# Mean nearest-neighbour distance, minimum optical phonon frequency and formation energy of crystals of two elements

We calculate the mean nearest-neighbour distance, minimum optical phonon frequency and formation energy of 12 crystals of two elements with PBEsol in VASP, and the following table reports the results.

| crystal | structure | mean nearest-neighbour distance (Å) | min. optical phonon at Γ (cm⁻¹) | formation energy (eV/atom) |
|---|---|---|---|---|
| CrC2 | P6_422 | 1.978 | -474 | 1.0784 |
| Si3Sn | R3m | 2.411 | 73 | 0.1302 |
| Cd7Ge | P4/mmm | 3.081 | 30 | 0.0642 |
| ScN | P6_3/mmc | 2.134 | 240 | -1.9524 |
| CoIr | C2/m | 2.520 | 118 | 0.0224 |
| FeSi | P2_13 | 2.261 | 213 | -0.6441 |
| TeSe5 | C2 | 2.487 | 60 | -0.0044 |
| Na3Hg | Fm-3m | 3.285 | 63 | -0.1336 |
| LaTl3 | Cu3Au type | 3.389 | 58 | -0.4030 |
| SiO2 | fluorite | 1.969 | 287 | -1.7622 |
| InCu3 | Cu3Au type | 2.683 | 111 | 0.0259 |
| MoTe2 | Pnnm | 2.657 | 99 | -0.1465 |

For the formation energy, CrC2 marks the upper end of the table at 1.0784 eV/atom, and ScN marks the lower end at -1.9524 eV/atom. The minimum optical phonon frequency and the formation energy largely run against each other: where the minimum optical phonon frequency is higher, the formation energy is usually lower. One exception concerns InCu3 and LaTl3: InCu3 has the higher minimum optical phonon frequency, 111 cm⁻¹ compared with 58 cm⁻¹, but its formation energy, 0.0259 eV/atom, is higher than the -0.4030 eV/atom of LaTl3.

We follow the usual convention and print imaginary phonon frequencies as negative values. Any such value tells us that the structure is unstable as it stands.